# Computed minimum direct gaps for crystals of space group P-1 that contain oxygen

Below are 7 crystals of space group P-1 that contain oxygen. Their minimum direct gaps were calculated with HSE06@PBE. The program was GPAW. The atomic positions and cells had already been relaxed with PBE. Note the difference between the columns. The mean atomic mass follows from the formula, not from the calculations.

```
crystal    mean atomic mass (u)  minimum direct gap (eV)
MgAs2H4O8                 20.41                     5.46
NaZnP2HO7                 21.94                     6.50
Na4TeO5                   29.96                     3.74
CaGe2O5                   33.17                     4.14
SiGe2SnO8                 35.00                     3.25
HfSiGe2O8                 39.99                     3.89
Ag2CO3                    45.96                     2.62
```

The minimum direct gap and the mean atomic mass tend to move in opposite directions. There may be exceptions. An exception is NaZnP2HO7. Its minimum direct gap of 6.50 eV is larger than the 5.46 eV of MgAs2H4O8. Its mean atomic mass of 21.94 u is higher than the 20.41 u of MgAs2H4O8.

Calculations of this kind do not show whether all of these crystals can be made. Some of them exist only on paper.